Calculated density and mean nearest-neighbour distance of crystals of three elements

Below are 13 crystals of three elements. The density and mean nearest-neighbour distance shown for them are rev-vdW-DF2 results from Quantum ESPRESSO. The mean atomic mass is not a calculated result. It follows directly from the formula.

| crystal | density (g/cm³) | mean atomic mass (u) | mean nearest-neighbour distance (Å) |
|---|---|---|---|
| GeSiO3 (R-3) | 4.0 | 29.7 | 1.828 |
| Bi2TeI (R-3m) | 7.4 | 168.1 | 3.120 |
| Mo4Te7S (Pm) | 7.3 | 109.1 | 2.650 |
| Mg3H4O5 (P-3m1) | 2.6 | 13.1 | 1.355 |
| SnPb3O4 (I4mm) | 8.4 | 100.5 | 2.265 |
| NbMoSe4 (P-6m2) | 6.6 | 84.1 | 2.572 |
| AlB5P6 (Amm2) | 2.2 | 22.2 | 1.892 |
| CuAgCl2 (P4/mmm) | 5.3 | 60.6 | 2.670 |
| B2PN (Amm2) | 2.3 | 16.7 | 1.562 |
| W3MoSe8 (Pmm2) | 8.6 | 106.6 | 2.542 |
| BaSnCl4 (R-3m) | 3.7 | 66.3 | 3.007 |
| TaMo3S8 (Imm2) | 5.5 | 60.4 | 2.422 |
| As2I2F11 (C2) | 4.0 | 40.8 | 1.897 |

In the table, Bi2TeI has the largest mean nearest-neighbour distance. That value is 3.120 Å. At the other end sits Mg3H4O5, with 1.355 Å. Put the mean nearest-neighbour distance next to the mean atomic mass. Where the mean nearest-neighbour distance is larger, the mean atomic mass is mostly higher as well.

CuAgCl2 and SnPb3O4 break the pattern. The mean nearest-neighbour distance of CuAgCl2 is larger: 2.670 Å against 2.265 Å. But its mean atomic mass is lower: 60.6 u against 100.5 u. Here is another exception. BaSnCl4 has the larger mean nearest-neighbour distance, 3.007 Å against 2.542 Å for W3MoSe8. Still, its mean atomic mass is lower: 66.3 u against 106.6 u.